This table holds the densities of states near the Fermi level of 20 crystals of space group R-3m, calculated with PBEsol in GPAW 26.7.0. I did not relax the structures with the method used for these numbers. They were relaxed with PBE first. Mean atomic mass is taken from the formula and is not an output of the runs.

```
crystal     DOS within 0.2 eV of the Fermi level (states/eV per atom)  mean atomic mass (u)
TaNb                                                            1.383                 136.9
Li2ScTaIr4                                                      0.449                 126.1
InAu3O2                                                         0.019                 123.0
TaWC2                                                           0.389                  97.2
Cd2TeS                                                          0.272                  96.1
Mn2GaAg4Sn                                                      0.339                  91.2
GaFe3Bi                                                         0.598                  89.2
NiPd                                                            1.664                  82.6
Li2ScTaRh4                                                      0.460                  81.4
In2Co3                                                          1.170                  81.3
In2Ni3                                                          0.512                  81.1
Ni3Cu3Sn2                                                       0.435                  75.5
TiPbN2                                                          0.162                  70.8
Al2Cu3Rh3                                                       0.728                  69.2
Al4AuPd                                                         0.344                  68.6
Mn2TeS                                                          0.609                  67.4
CoPtSi4                                                         0.195                  61.1
Li2ScTaCo4                                                      0.773                  59.4
HfAlC2                                                          0.532                  57.4
InCu3O2                                                         0.048                  56.2
```

The density of states near the Fermi level ranges from 0.019 states/eV per atom for InAu3O2 to 1.664 states/eV per atom for NiPd. In this set, knowing the mean atomic mass of a crystal tells me little about its density of states near the Fermi level. I find a steady decrease in density of states near the Fermi level when one element moves down its group: Li2ScTaCo4 0.773 states/eV per atom, Li2ScTaRh4 0.460 states/eV per atom, Li2ScTaIr4 0.449 states/eV per atom.